I calculated the band gaps of 18 crystals of three elements with r2SCAN+D3(BJ), using GPAW, and collect the results in the table below. Before these calculations, I had relaxed all structures with PBE. The mean atomic mass follows from the formula and does not depend on the calculations.

| crystal | structure | band gap (eV) | mean atomic mass (u) |
|---|---|---|---|
| CdAg2Pb | Pmm2 | 0.000 | 134 |
| CdSnN2 | P-4m2 | 0.000 | 65 |
| Cu2NF | P-4m2 | 0.000 | 40 |
| Cu9Ag3Sn4 | Pm | 0.000 | 86 |
| GaInAs2 | P3m1 | 0.000 | 84 |
| Al4P2S3 | P-6m2 | 0.000 | 30 |
| ZnHgSe2 | P3m1 | 0.227 | 106 |
| AlIn5N6 | P3m1 | 0.263 | 57 |
| GaAlSb2 | P3m1 | 0.642 | 85 |
| ZnHgS2 | P3m1 | 0.803 | 83 |
| Zn3PbTe4 | P3m1 | 1.004 | 114 |
| BaCd2P2 | P-3m1 | 1.050 | 85 |
| In2CdO4 | spinel | 1.382 | 58 |
| ZnGa2Te4 | I-4 | 1.420 | 102 |
| ZnCd3S4 | P-43m | 1.627 | 66 |
| ZnGeCl6 | R-3 | 1.742 | 44 |
| CsPbF3 | Amm2 | 3.476 | 79 |
| SrCdF4 | P4/mmm | 4.569 | 46 |

Averaged over the 3 crystals that contain fluorine, the band gap is 2.682 eV. For the other crystals the mean is 0.677 eV. Knowing the mean atomic mass of a crystal here gives no clear indication of its band gap.